## Elastic constant C12, elastic constant C11 and volume per atom in a set of crystals of four elements

This table gives calculated values of the elastic constant C12, elastic constant C11 and volume per atom for 12 crystals of four elements, with every calculation done in MACE 0.3.16 at the MACE-MPA-0+D3(BJ) level.

```
crystal     structure  C12 (GPa)  C11 (GPa)  volume per atom (Å³)
Al3GaIn2N6       P31m      119.5     296.57                 12.22
LaYAl2O6       P4/mmm      128.5     349.28                 10.47
BaLaGaO4         I4mm       88.3     203.24                 14.23
Y2Sc2InN5        I4mm       85.4     372.14                 12.92
NaAgCO3      P6_3/mmc       73.6     126.25                 12.90
RbLiTa2O6       Fm-3m       81.5     407.32                 12.78
GaSbI3Cl3          P3        9.8      23.17                 34.57
YSc3GaN5          R3m      116.2     374.27                 11.45
CsCdAs3O6          R3       17.5      20.21                 20.34
Sc3AlGaN5        I4mm       79.8     417.88                 10.46
Y2AlInN4          R3m      137.7     306.84                 12.50
Sr2ZrPdO6       Fm-3m       77.0     283.36                 13.28
```

In most cases, the crystals with a higher elastic constant C11 are the ones whose volume per atom is smaller, so the two properties tend to change in opposite directions. Y2Sc2InN5 does not follow this trend, however: its elastic constant C11 is higher than that of Al3GaIn2N6 (372.14 GPa against 296.57 GPa), yet its volume per atom, 12.92 Å³, is larger than the 12.22 Å³ of Al3GaIn2N6. The crystals RbLiTa2O6 and LaYAl2O6 break the pattern as well, since RbLiTa2O6 combines the higher elastic constant C11 of the two (407.32 GPa vs. 349.28 GPa) with a larger volume per atom (12.78 Å³ vs. 10.47 Å³). The two ends of the range of volume per atom are GaSbI3Cl3, with the largest volume per atom of 34.57 Å³, and Sc3AlGaN5, with the smallest volume per atom of 10.46 Å³.